For 17 crystals of space group P3m1, we calculated the mean nearest-neighbour distance, density and minimum direct gap with TPSS, using VASP, and gathered the results in the table. Unlike the other properties, the mean atomic mass needs no calculation beyond simple arithmetic, since it comes straight from the formula.

| crystal | mean nearest-neighbour distance (Å) | density (g/cm³) | mean atomic mass (u) | minimum direct gap (eV) |
|---|---|---|---|---|
| HfSiC2 | 1.9503 | 7.265 | 58 | 1.3 |
| Ga2InN3 | 1.9824 | 6.295 | 49 | 0.3 |
| MgCd2Se2S | 2.7544 | 5.644 | 73 | 1.1 |
| Mg4ZnHgAs4 | 2.6901 | 5.210 | 66 | 0.2 |
| Al2InBN4 | 1.7955 | 4.588 | 29 | 1.0 |
| MgZn2Se3 | 2.4860 | 4.466 | 65 | 1.6 |
| CaGaGeH | 2.0905 | 4.364 | 46 | 1.0 |
| Al2GaN3 | 1.9049 | 4.207 | 28 | 2.9 |
| AlInAsP | 2.4913 | 4.179 | 62 | 0.9 |
| Mg3HgSe2S2 | 2.5189 | 3.981 | 62 | 1.3 |
| AlSbAsP | 2.5040 | 3.709 | 64 | 0.7 |
| TiSiC2 | 1.9195 | 3.534 | 25 | 1.0 |
| CaGaSiH | 2.0796 | 3.392 | 35 | 1.4 |
| AlB2AsP2 | 2.0428 | 3.353 | 31 | 1.7 |
| Si3Ge | 2.3667 | 3.156 | 39 | 0.8 |
| Al3AsP2 | 2.3990 | 2.801 | 36 | 2.0 |
| Al6SbP5 | 2.4030 | 2.752 | 37 | 0.5 |

No crystal in the table exceeds the mean nearest-neighbour distance of MgCd2Se2S, at 2.7544 Å, and none falls below that of Al2InBN4, at 1.7955 Å. There is a clear tendency here for a larger mean nearest-neighbour distance to come with a higher mean atomic mass.

Compare Al3AsP2 with HfSiC2. Al3AsP2 has a larger mean nearest-neighbour distance, 2.3990 Å against 1.9503 Å, and still its mean atomic mass, at 36 u, is lower than that of HfSiC2, at 58 u. A similar mean nearest-neighbour distance does not guarantee a similar mean atomic mass. HfSiC2 and TiSiC2 are close in mean nearest-neighbour distance (1.9503 Å and 1.9195 Å) yet differ clearly in mean atomic mass (58 u and 25 u).